Computed density of states near the Fermi level and mean nearest-neighbour distance for films that contain ruthenium

The density of states near the Fermi level and mean nearest-neighbour distance below are computed values. We got them with PBEsol in GPAW, for 14 films that contain ruthenium.

<table>
<tr><th>crystal</th><th>crystal structure</th><th>film</th><th>DOS within 0.2 eV of the Fermi level (states/eV per atom)</th><th>mean nearest-neighbour distance (Å)</th></tr>
<tr><td>HfRu(110)</td><td>CsCl type</td><td>9.1 Å</td><td>0.609</td><td>2.7088</td></tr>
<tr><td>ScRu(110)</td><td>CsCl type</td><td>11.2 Å</td><td>0.826</td><td>2.7045</td></tr>
<tr><td>SrRu2As2(100)</td><td>I4/mmm</td><td>8.3 Å</td><td>0.778</td><td>2.5602</td></tr>
<tr><td>AlRu2Mo(110)</td><td>Heusler</td><td>6.4 Å</td><td>0.702</td><td>2.5593</td></tr>
<tr><td>AgRu(11-20)</td><td>WC type</td><td>4.0 Å</td><td>1.635</td><td>2.5318</td></tr>
<tr><td>Ti3Fe2Ru(110)</td><td>–</td><td>12 Å, Ru at the surface</td><td>0.629</td><td>2.5209</td></tr>
<tr><td>TiRu(110)</td><td>CsCl type</td><td>4.3 Å</td><td>0.752</td><td>2.5008</td></tr>
<tr><td>CeRu2Si2(100)</td><td>I4/mmm</td><td>6.2 Å</td><td>1.509</td><td>2.5004</td></tr>
<tr><td>TiCuRu(001)</td><td>–</td><td>9 Å, Ru at the surface</td><td>0.807</td><td>2.4916</td></tr>
<tr><td>ZnRu2Si(110)</td><td>P4/mmm</td><td>4.1 Å</td><td>1.383</td><td>2.4891</td></tr>
<tr><td>TiGaNiRu(110)</td><td>P4mm</td><td>4.3 Å</td><td>0.763</td><td>2.4486</td></tr>
<tr><td>Fe3Co5Ru2(010)</td><td>–</td><td>10 Å, Ru at the surface</td><td>1.245</td><td>2.4010</td></tr>
<tr><td>Ru3SbP2(100)</td><td>–</td><td>8 Å, Sb at the surface</td><td>0.767</td><td>2.3782</td></tr>
<tr><td>RuB2(100)</td><td>Pmmn</td><td>7.1 Å</td><td>0.291</td><td>1.8811</td></tr>
</table>

For the density of states near the Fermi level, the two ends are AgRu(11-20) at 1.635 states/eV per atom and RuB2(100) at 0.291 states/eV per atom. Compare the mean nearest-neighbour distance with the density of states near the Fermi level. There's no clear pattern in this table. TiCuRu(001) and ZnRu2Si(110) have nearly equal mean nearest-neighbour distances, 2.4916 Å and 2.4891 Å. Their densities of states near the Fermi level differ clearly, 0.807 states/eV per atom and 1.383 states/eV per atom.